Volume per atom, band gap and density calculated for crystals of three elements

Calculations with PBE+D4 in CP2K 2026.2 provided the volume per atom, band gap and density of the 18 crystals of three elements listed here.

| crystal | volume per atom (Å³) | band gap (eV) | density (g/cm³) |
|---|---|---|---|
| CsTlBr3 (cubic perovskite) | 39.619 | 0.0 | 4.837 |
| In4BiSb3 (P-4m2) | 36.284 | 0.0 | 5.912 |
| BiSbTe3 (P2/m) | 33.021 | 0.0 | 7.176 |
| In2SbAs (Cm) | 31.939 | 0.0 | 5.541 |
| CaCdBr4 (P2/m) | 30.495 | 3.0 | 4.285 |
| MgZnSe2 (Cm) | 24.751 | 1.7 | 4.153 |
| AlAgSe2 (I-42d) | 24.356 | 1.2 | 4.991 |
| KAgO (I4/mmm) | 22.355 | 1.5 | 4.035 |
| Ga4AsP3 (P-43m) | 20.848 | 1.3 | 4.448 |
| In3AsN2 (Imm2) | 19.361 | 0.0 | 6.395 |
| Na5In3O4 (I4/mmm) | 17.469 | 0.0 | 4.146 |
| AlB3P4 (Pmm2) | 16.937 | 0.3 | 2.247 |
| GaInO2 (R3m) | 15.523 | 0.0 | 5.791 |
| BiAsO4 (P2_1/c) | 13.791 | 3.1 | 6.982 |
| GaInO3 (C2/m) | 12.681 | 1.5 | 6.090 |
| BiPO4 (P2_1/c) | 12.617 | 3.5 | 6.667 |
| CaCuO2 (P4/mmm) | 11.944 | 0.0 | 4.714 |
| AlB3N4 (Pmm2) | 9.796 | 2.6 | 2.446 |

In this table, the band gap and the density show no clear relation.